Tin-doped crystals that contain phosphorus: distance to the site's neighbours, maximum gap near the Fermi level, change in volume per atom and substitution energy

In the following table I have gathered the distance to the site's neighbours, maximum gap near the Fermi level, change in volume per atom and substitution energy of 7 tin-doped crystals that contain phosphorus, which were obtained from r2SCAN calculations carried out in the unnamed plane-wave code.

```
crystal    crystal structure                      defect  mean distance to neighbours (Å)  max. gap near the Fermi level (eV)  change in volume (%)  substitution energy (eV)
Li2PNO2               Cmc2_1  Sn-doped, cell of 36 atoms                             1.97                               4.231                 6.074                      6.51
RuP3                     P-1  Sn-doped, cell of 48 atoms                             2.45                               0.964                 1.698                      2.68
Al6As3P2N               P31m  Sn-doped, cell of 36 atoms                             2.36                               0.835                 1.869                      2.67
MgGeP2                 I-42d  Sn-doped, cell of 32 atoms                             2.70                               0.572                 2.382                      2.00
Al4SbAsP2                 Pm  Sn-doped, cell of 32 atoms                             2.60                               0.554                 1.522                      2.43
In4AsP3                P-43m  Sn-doped, cell of 32 atoms                             2.74                               0.408                 2.057                      1.82
Cu3PSe4               Pmn2_1  Sn-doped, cell of 32 atoms                             2.55                               0.210                 2.475                     -0.84
```

There is a tendency in the table for a larger distance to the site's neighbours to go together with a lower substitution energy, even if not every crystal fits it. Sn-doped MgGeP2 does not follow this trend, however: its distance to the site's neighbours is larger than that of Sn-doped Cu3PSe4 (2.70 Å against 2.55 Å), yet its substitution energy, 2.00 eV, is higher than the -0.84 eV of Sn-doped Cu3PSe4. Of all the crystals in the table, Sn-doped In4AsP3 has the largest distance to the site's neighbours at 2.74 Å, while Sn-doped Li2PNO2 has the smallest distance to the site's neighbours at 1.97 Å.